### Calculated maximum atomic spin moments of crystals that contain manganese

We calculate the maximum atomic spin moments of 8 crystals that contain manganese with r2SCAN, using VASP 6.6.1, and collect the values in the table below. The crystal structures come from a prior relaxation with PBE+U. The mean atomic mass column derives from the formula of each crystal, not from the calculations.

| crystal | structure | max. spin moment of an atom (μB) | mean atomic mass (u) |
|---|---|---|---|
| MnTeO3 | Pnma | 4.54 | 46.11 |
| Mn6SnO8 | Immm | 4.37 | 38.42 |
| Mn4CrSbO8 | C2 | 4.50 | 37.25 |
| MnSeO3F | P2_1/c | 3.78 | 33.48 |
| Mn2CrFe3O8 | R-3m | 4.32 | 32.67 |
| KMnCrO4 | Pnma | 3.34 | 30.00 |
| K2Mn3CuF12 | R-3m | 4.02 | 29.70 |
| CaMn2F10 | C2 | 2.75 | 26.15 |

- CaMn2F10 marks the lower end of the maximum atomic spin moment values with 2.75 μB, and MnTeO3 the upper end with 4.54 μB.
- Where the mean atomic mass is higher, the maximum atomic spin moment is mostly larger too.
- Counter to this tendency, the maximum atomic spin moment of Mn6SnO8 (4.37 μB) is smaller than that of Mn4CrSbO8 (4.50 μB), even though the mean atomic mass of Mn6SnO8 is higher (38.42 u vs 37.25 u).
- For the 3 crystals that contain fluorine, the mean maximum atomic spin moment comes to 3.52 μB. The remaining crystals average 4.21 μB.